### Computed Poisson's ratio, elastic constant C33 and longitudinal speed of sound for crystals that contain gallium

We calculated the Poisson's ratio, elastic constant C33 and longitudinal speed of sound of 9 crystals that contain gallium with PW91, using SIESTA, and collect the results here.

```
crystal	Poisson's ratio	C33 (GPa)	longitudinal speed of sound (km/s)
CaGa2Se4 (I-4)	0.291	23.40	3.205
SrGa2 (P6/mmm)	0.194	60.79	4.151
LuGaIn2 (P4/mmm)	0.316	84.48	3.257
YGa2 (P6/mmm)	0.217	96.70	4.906
LaGa2 (P6/mmm)	0.199	101.73	4.632
GaAlSb2 (P3m1)	0.250	102.46	4.250
YGaN2 (P-4m2)	0.365	157.07	5.775
GaH2F (P4/mmm)	0.242	259.48	6.042
GaAlN2 (P3m1)	0.246	365.24	8.402
```

On the whole, a higher elastic constant C33 goes with a higher longitudinal speed of sound, but not in every case. Compare GaAlSb2 and YGa2. The elastic constant C33 is higher for GaAlSb2 (102.46 GPa against 96.70 GPa), but the longitudinal speed of sound of GaAlSb2 is lower (4.250 km/s against 4.906 km/s), contrary to the trend. In this table, GaAlN2 has the highest elastic constant C33, at 365.24 GPa, and CaGa2Se4 the lowest, at 23.40 GPa.